### Log entry: lattice parameter a and Young's modulus of crystals of space group P3m1 that contain sulfur

I calculated the lattice parameter a and Young's modulus of 13 crystals of space group P3m1 that contain sulfur with SevenNet-l3i5 in SevenNet, and the table below lists the results.

| crystal | a (Å) | Young's modulus (GPa) |
|---|---|---|
| GaCuSO | 3.45 | 49.22 |
| Ni3Cu3Se5S | 3.82 | 19.61 |
| Zn4SeS3 | 3.90 | 70.77 |
| LaLuSO2 | 3.96 | 49.44 |
| Zn3CdSe2S2 | 4.02 | 54.01 |
| Mn4SeS3 | 4.04 | 37.74 |
| Zn3TeSeS | 4.10 | 49.02 |
| Zn2CdHg3S6 | 4.10 | 44.25 |
| Mg2Hg2SeS3 | 4.19 | 42.77 |
| Cd6TeS5 | 4.27 | 40.10 |
| Cd2HgSeS2 | 4.28 | 40.49 |
| Cd5HgSe3S3 | 4.30 | 39.26 |
| Pb3TeSeS | 4.42 | 55.41 |

Of all rows, Zn4SeS3 shows the highest Young's modulus, at 70.77 GPa. The lowest Young's modulus belongs to Ni3Cu3Se5S, at 19.61 GPa. There is no clear trend linking the lattice parameter a to the Young's modulus across these rows.